### Comparing surface energy, mean nearest-neighbour distance and work function among films that contain silicon

We begin with a table of 6 films that contain silicon. It shows the surface energy, mean nearest-neighbour distance and work function of each crystal, calculated in Quantum ESPRESSO with PBEsol.

```
crystal        crystal structure    film  surface energy (J/m²)  mean nearest-neighbour distance (Å)  work function (eV)
SrSi2(001)                P4_332   9.7 Å                   0.96                               2.6284               3.607
TiSi(010)                   Cmmm   8.2 Å                   1.40                               2.6218               3.655
LaNiSi2(001)                Cmcm   8.2 Å                   1.50                               2.5030               3.877
CoNi2Si6(001)               Immm  22.6 Å                   1.56                               2.2964               4.878
Ni2SiGe(010)              P2_1/m   6.8 Å                   1.91                               2.2675               4.777
ZrCuSi2(100)              P4/nmm   7.4 Å                   2.13                               2.4455               4.384
```

In most cases, a crystal whose surface energy is higher has a mean nearest-neighbour distance that is smaller. The tendency does not hold for every pair. Compare ZrCuSi2(100) and CoNi2Si6(001): ZrCuSi2(100) has the higher surface energy (2.13 J/m² against 1.56 J/m²), while its mean nearest-neighbour distance is larger (2.4455 Å against 2.2964 Å). Among these crystals, the surface energy is highest for ZrCuSi2(100) and lowest for SrSi2(001), with values of 2.13 J/m² and 0.96 J/m² respectively.